Crystals that contain rhodium: density of states near the Fermi level and maximum atomic spin moment

For 11 crystals that contain rhodium we ran LDA (VWN) calculations in FLEUR. The table shows the resulting density of states near the Fermi level and maximum atomic spin moment. All structures used here were first relaxed with PBEsol.

| crystal | DOS within 0.2 eV of the Fermi level (states/eV per atom) | max. spin moment of an atom (μB) |
|---|---|---|
| Mn2Au3Rh3 (P-4m2) | 1.037 | 3.7 |
| Mn3Rh3Sn2 (P4mm) | 1.024 | 2.8 |
| Co3PtRh (R3m) | 1.332 | 1.7 |
| Co2RhMo (P3m1) | 1.132 | 1.6 |
| CoRh (R-3m) | 1.614 | 1.6 |
| Al3CoRh4 (P3m1) | 0.681 | 1.0 |
| VRh2Sn (I4/mmm) | 0.873 | 0.9 |
| NiAgRh6 (P-6m2) | 1.853 | 0.8 |
| CuRh2 (I4/mcm) | 2.115 | 0.2 |
| TiAlCoRh (Pmmm) | 0.840 | 0.2 |
| BaRh2 (cubic Laves) | 1.351 | 0.0 |

The maximum atomic spin moment ranges from 0.0 μB for BaRh2 up to 3.7 μB for Mn2Au3Rh3. Sorting by maximum atomic spin moment does not bring any clear order into density of states near the Fermi level for this set.